# Crystals of space group Im-3m: lattice parameter a, density of states near the Fermi level and density

Using VASP 6.6.1 at the optB88-vdW level, we obtain the lattice parameter a, density of states near the Fermi level and density for 8 crystals of space group Im-3m. The table below summarizes them. The mean atomic mass does not come from the calculations. It follows directly from the formula.

```
crystal	a (Å)	DOS within 0.2 eV of the Fermi level (states/eV per atom)	mean atomic mass (u)	density (g/cm³)
Mn3AlCo4	5.678	0.60	53	7.758
Mn3AlNi4	5.801	0.79	53	7.256
Mn3AlIr4	6.065	0.68	120	14.299
V3Mo5	6.183	0.55	79	8.889
Mn3AlPt4	6.219	0.58	122	13.424
Ti3Mo5	6.305	1.31	78	8.261
W3Mo5	6.332	0.57	129	13.489
Ta3Mo5	6.419	0.52	128	12.838
```

A higher mean atomic mass tends to go with a larger lattice parameter a in this table. Mn3AlIr4 and Ti3Mo5 depart from the trend. With a mean atomic mass of 120 u, Mn3AlIr4 exceeds Ti3Mo5 (78 u), yet the lattice parameter a of Mn3AlIr4, 6.065 Å, is smaller than that of Ti3Mo5, 6.305 Å. If we separate the 4 crystals that contain molybdenum from the rest, their mean lattice parameter a is 6.310 Å, against 5.941 Å for the remainder.